### Results for crystals that contain manganese: maximum atomic spin moments

The table lists 11 crystals that contain manganese with their maximum atomic spin moments. We calculated these values with BLYP, using SIESTA. The geometries come from an earlier relaxation with PBEsol. We list the mean atomic mass for reference. It derives from the formula, not from the calculations.

| crystal | max. spin moment of an atom (μB) | mean atomic mass (u) |
|---|---|---|
| KMnF3 (cubic perovskite) | 4.458 | 30.21 |
| MnHg (CsCl type) | 3.842 | 127.76 |
| MnPd (P4/mmm) | 3.776 | 80.68 |
| MnCoS (P-43m) | 3.578 | 48.64 |
| MnPt (P4/mmm) | 3.567 | 125.01 |
| MnCoS (P4_2/mmc) | 3.345 | 48.64 |
| MnNi (P4/mmm) | 2.799 | 56.82 |
| MnCoSi (Pnma) | 2.650 | 47.32 |
| Mn4Co4CN (P4/mmm) | 2.219 | 48.15 |
| MnTe2 (Pa-3) | 1.286 | 103.38 |
| La2MnCoSiGe (Pmm2) | 0.767 | 82.07 |

KMnF3 has the largest maximum atomic spin moment in the table, at 4.458 μB. La2MnCoSiGe has the smallest, at 0.767 μB. The table gives no clear link between the maximum atomic spin moment and the mean atomic mass. MnCoS (P-43m) and MnPt have nearly the same maximum atomic spin moment, at 3.578 μB and 3.567 μB. Their mean atomic masses differ clearly, at 48.64 u and 125.01 u.